The table below lists the minimum direct gap, ionisation energy and electron affinity of 15 single layers, all calculated with HSE06 in VASP 6.6.1. The structures we used were relaxed beforehand with a different method, PBEsol.

| crystal | minimum direct gap (eV) | ionisation energy (eV) | electron affinity (eV) |
|---|---|---|---|
| WMoTe4 | 1.644 | 5.1 | 3.454 |
| Bi2Sb2Te5S | 1.382 | 5.3 | 4.252 |
| BaSb2Te4 | 1.719 | 5.6 | 4.350 |
| Sc2ZnSe4 | 1.902 | 5.7 | 3.974 |
| Mo3Se2S4 | 2.274 | 6.1 | 3.809 |
| GaN | 3.784 | 6.1 | 2.510 |
| CsF | 5.905 | 6.5 | 0.832 |
| Hf3Se2S4 | 1.752 | 6.5 | 4.853 |
| Zr2SeS3 | 1.558 | 6.5 | 5.067 |
| GeSnS4 | 2.022 | 7.1 | 5.214 |
| HfSnS4 | 1.946 | 7.2 | 6.017 |
| AsCl3 | 4.102 | 7.9 | 3.963 |
| YBrO | 6.092 | 8.1 | 2.001 |
| ZnCdCl4 | 5.720 | 8.7 | 3.018 |
| ScCl3 | 5.543 | 9.1 | 3.558 |

The minimum direct gap ranges from 1.382 eV for Bi2Sb2Te5S up to 6.092 eV for YBrO. Crystals with a larger minimum direct gap mostly also have a higher ionisation energy. This does not hold for Sc2ZnSe4 and Zr2SeS3, though: the minimum direct gap of Sc2ZnSe4 is larger (1.902 eV compared with 1.558 eV), yet its ionisation energy is lower than that of Zr2SeS3 (5.7 eV compared with 6.5 eV). The same thing happens with GaN and HfSnS4. Even though GaN has the larger minimum direct gap, at 3.784 eV versus 1.946 eV, its ionisation energy is lower: 6.1 eV for GaN and 7.2 eV for HfSnS4. The 3 crystals that contain chlorine have a mean minimum direct gap of 5.122 eV, compared with 2.665 eV for the others.